The following table contains 10 films with (100) faces that contain oxygen. For each, the electron affinity, band gap, ionisation energy and surface energy were computed with PBE in GPAW 26.7.0.

| crystal | crystal structure | film | electron affinity (eV) | band gap (eV) | ionisation energy (eV) | surface energy (J/m²) |
|---|---|---|---|---|---|---|
| CsNa2BO3(100) | Pmmn | 8.8 Å | 2.30 | 1.672 | 3.972 | 0.64 |
| ZrO2(100) | P4_2/nmc | 3.6 Å | 2.62 | 3.618 | 6.238 | 0.76 |
| MgSiO3(100) | C2/m | 10.4 Å | 3.43 | 3.110 | 6.538 | 0.91 |
| SiO2(100) | C222_1 | 8.8 Å | 4.49 | 2.659 | 7.153 | 1.49 |
| Si3GeO8(100) | Cmmm | 9.1 Å | 4.85 | 2.882 | 7.737 | 1.13 |
| Ga2O3(100) | C2/m | 12.1 Å | 5.25 | 1.905 | 7.158 | 0.56 |
| TiSiO4(100) | Pmn2_1 | 4.2 Å | 6.08 | 0.554 | 6.636 | 1.75 |
| TiGeO4(100) | Cmmm | 9.7 Å | 6.42 | 1.026 | 7.443 | 0.61 |
| ZrGeO4(100) | Cmmm | 13.2 Å | 6.62 | 1.060 | 7.683 | 0.72 |
| TeO3(100) | Pnma | 5.3 Å | 7.60 | 0.680 | 8.283 | 1.13 |

The surface energy and the ionisation energy do not appear to be related in any systematic way here. Averaged over the 4 crystals that contain silicon, the surface energy is 1.32 J/m². For the others, the average is 0.74 J/m². The highest surface energy in the table belongs to TiSiO4(100) (1.75 J/m²), the lowest to Ga2O3(100) (0.56 J/m²).